# Crystals that contain phosphorus compared by elastic constant C12, mean nearest-neighbour distance, elastic constant C13 and elastic constant C33

For 10 crystals that contain phosphorus the table gives elastic constant C12, mean nearest-neighbour distance, elastic constant C13 and elastic constant C33, each value calculated at the MACE-MPA-0 level with MACE 0.3.16.

\begin{tabular}{lrrrrr}
\hline
crystal & structure & C12 (GPa) & mean nearest-neighbour distance (Å) & C13 (GPa) & C33 (GPa) \\
\hline
AsP4 & I4/mmm & 52 & 2.33 & 55.3 & 195.0 \\
TaCrWP3 & P3m1 & 144 & 2.38 & 147.2 & 344.9 \\
Al5As4P & R3m & 63 & 2.45 & 53.7 & 153.8 \\
GaRh5P & P4/mmm & 190 & 2.48 & 169.6 & 322.1 \\
MgGa2P2 & R-3m & 46 & 2.49 & 40.4 & 134.5 \\
LaAlAsP & P3m1 & 36 & 2.55 & 41.7 & 100.6 \\
In4As3P & R3m & 41 & 2.64 & 34.9 & 100.0 \\
Hf4BiAsP2 & P-6m2 & 79 & 2.64 & 104.7 & 213.0 \\
CsV2P2 & I4/mmm & 32 & 2.65 & 37.7 & 121.7 \\
KMg4As2P & P4/mmm & 17 & 2.77 & 13.0 & 50.8 \\
\hline
\end{tabular}

The elastic constant C13 and the elastic constant C12 go the same way on the whole, in that the higher the one, the higher the other, as a rule rather than without fail. The tendency does not hold for every pair. AsP4 has the higher elastic constant C13 (55.3 GPa against 53.7 GPa for Al5As4P), yet its elastic constant C12 of 52 GPa is lower than that of Al5As4P, at 63 GPa. The mean elastic constant C12 is 48 GPa for the 6 crystals that contain arsenic and 103 GPa for all the rest. Of all the crystals here, the elastic constant C12 is highest for GaRh5P (190 GPa) and lowest for KMg4As2P (17 GPa).